# Crystals of space group Fm-3m compared by minimum direct gap and lattice parameter a

This table gives minimum direct gap and lattice parameter a for 6 crystals of space group Fm-3m. None of these values are measured. They come from LDA+U calculations carried out in SIESTA. A word of caution: calculations like these cannot show whether all of these crystals can be made, and a few of them exist only on paper.

```
crystal,minimum direct gap (eV),a (Å)
Ba2TiPbO6,1.47,8.22
Ba2ZrTiO6,2.55,8.11
TiSnPb2O6,2.56,7.97
Ba2HfTiO6,2.64,8.08
Ba2TiSnO6,2.89,8.07
Ba2CdWO6,3.26,8.26
```

Knowing the lattice parameter a of a crystal in this table tells you little about its minimum direct gap. The minimum direct gap is largest for Ba2CdWO6 (3.26 eV) and smallest for Ba2TiPbO6 (1.47 eV).